Included here are 7 crystals that contain chlorine, each with its mean nearest-neighbour distance, isotopically pure lattice thermal conductivity at 300 K and Young's modulus. The calculations were carried out in VASP at the PBEsol level.

| crystal | mean nearest-neighbour distance (Å) | lattice thermal conductivity at 300 K, single isotopes (W/(m K)) | Young's modulus (GPa) |
|---|---|---|---|
| SrCl2 (fluorite) | 2.995 | 3 | 39.64 |
| Ba2PCl (R-3m) | 3.189 | 2 | 43.52 |
| Ca3AsCl3 (Pm-3m) | 2.846 | 4 | 66.62 |
| K2PdCl4 (P4/mmm) | 2.555 | 1 | 20.76 |
| LaClO (P4/nmm) | 2.612 | 5 | 98.99 |
| Sr2PCl (R-3m) | 3.020 | 2 | 51.98 |
| BaCl2 (fluorite) | 3.146 | 3 | 34.86 |

On the whole, isotopically pure lattice thermal conductivity at 300 K and Young's modulus rise together: where the isotopically pure lattice thermal conductivity at 300 K is higher, the Young's modulus tends to be higher as well. The trend does not hold for SrCl2 and Sr2PCl. Although SrCl2 has the higher isotopically pure lattice thermal conductivity at 300 K of the two (3 W/(m K) versus 2 W/(m K)), its Young's modulus of 39.64 GPa is lower than that of Sr2PCl (51.98 GPa). The highest isotopically pure lattice thermal conductivity at 300 K in the table belongs to LaClO (5 W/(m K)), and the lowest to K2PdCl4 (1 W/(m K)).